# Crystals that contain nickel: formation energies

Here you find calculated formation energies for 11 crystals that contain nickel. The method is PBEsol, and the program is GPAW. The mean atomic mass does not come from the calculations. You can get it from the formula alone.

```
crystal,structure,mean atomic mass (u),formation energy (eV/atom)
NiAu3Sn4,Pmma,140.6,-0.2245
In4Ni,I4_1/a,103.6,-0.0771
NiCu6,C2/m,62.9,0.0061
Fe3NiAs2,Pmn2_1,62.7,-0.1440
Cs4NiAs2Cl12,R-3m,61.3,-1.3572
CoNiSeS,P3m1,57.2,-0.3058
Co2Ni2SiGe,P3m1,56.0,-0.3742
Co2NiMo2Si4,P3m1,53.4,-0.2447
Ni2Si,P-62m,48.5,-0.6092
ZrNi7Si8,Cmmm,45.4,-0.3936
Ti5Nb2NiSi8,Pm,44.3,-0.6809
```

Cs4NiAs2Cl12 has the lowest formation energy of all entries. NiCu6 has the highest formation energy. As a rule, a higher formation energy comes with a higher mean atomic mass. There may be exceptions. Compare Co2NiMo2Si4 (formation energy -0.2447 eV/atom, mean atomic mass 53.4 u) with Cs4NiAs2Cl12 (formation energy -1.3572 eV/atom, mean atomic mass 61.3 u). Co2NiMo2Si4 has the higher formation energy, yet the lower mean atomic mass. These calculations do not show whether all of these crystals can be made. Some exist only on paper.